# Calculated density and mean nearest-neighbour distance for crystals of the WC type

The table listed the density and mean nearest-neighbour distance of 12 crystals of the WC type, calculated with LDA in CP2K 2026.2. The mean atomic mass was not a calculated result. It followed directly from the chemical formula.

| crystal | mean atomic mass (u) | density (g/cm³) | mean nearest-neighbour distance (Å) |
|---|---|---|---|
| SiC | 20.05 | 3.820 | 2.062 |
| TiP | 39.42 | 4.379 | 2.480 |
| InP | 72.90 | 5.849 | 2.752 |
| AlAg | 67.43 | 7.082 | 2.737 |
| ZrTe | 109.41 | 7.861 | 2.882 |
| MoB | 53.38 | 8.091 | 2.245 |
| MoAs | 85.44 | 9.136 | 2.519 |
| MoGe | 84.29 | 9.198 | 2.536 |
| InAg | 111.34 | 9.538 | 2.886 |
| PbSb | 164.48 | 9.936 | 3.314 |
| PbAs | 141.06 | 9.964 | 3.208 |
| PbBi | 208.09 | 11.792 | 3.389 |

PbBi showed the highest density in the table (11.792 g/cm³), while the lowest density, 3.820 g/cm³, was found for SiC. Crystals with a higher density tended to have a higher mean atomic mass as well. Compared with InP, MoB had a higher density, 8.091 g/cm³ against 5.849 g/cm³, but a lower mean atomic mass, 53.38 u against 72.90 u, contrary to the tendency. The lower density of InP compared with MoB came from the larger volume per atom of InP, 20.70 Å³ against 10.95 Å³. This outweighed its heavier atoms. Calculations with LDA usually give slightly smaller volumes than measured, and hence slightly higher densities.